### Table of ionisation energy, electron affinity and minimum direct gap for films with (11-20) faces

This table records the ionisation energy, electron affinity and minimum direct gap calculated for 9 films with (11-20) faces. SIESTA was used with PBE throughout. The geometries used here came from an earlier relaxation with PBEsol.

| crystal | crystal structure | film | ionisation energy (eV) | electron affinity (eV) | minimum direct gap (eV) |
|---|---|---|---|---|---|
| Ge(11-20) | P6_3/mmc | 4.0 Å, H-capped | 5.3 | 2.40 | 3.3 |
| HfZnO3(11-20) | R3c | 5.3 Å | 6.3 | 3.33 | 3.0 |
| KSbO3(11-20) | R-3 | 10.8 Å | 6.1 | 3.75 | 2.4 |
| In2AsP(11-20) | P3m1 | 4.2 Å | 5.4 | 3.41 | 1.9 |
| Hg2AsI(11-20) | R3m | 9.0 Å | 4.9 | 3.27 | 1.6 |
| YScAlN3(11-20) | P3m1 | 9.5 Å | 2.9 | 1.98 | 1.4 |
| GaInAs2(11-20) | P3m1 | 6.2 Å | 5.1 | 4.24 | 1.3 |
| Si2Sn(11-20) | P3m1 | 8.2 Å, H-capped | 4.6 | 3.35 | 1.2 |
| AlCuTe2(11-20) | P3m1 | 6.4 Å | 5.0 | 4.81 | 0.4 |

No crystal in the table had an ionisation energy above that of HfZnO3(11-20), which was 6.3 eV, or below that of YScAlN3(11-20), which was 2.9 eV. Crystals with a larger minimum direct gap mostly had a higher ionisation energy as well. One counterexample was YScAlN3(11-20), whose minimum direct gap of 1.4 eV was larger than that of AlCuTe2(11-20), at 0.4 eV. Its ionisation energy, 2.9 eV, was nevertheless lower than the 5.0 eV found for AlCuTe2(11-20).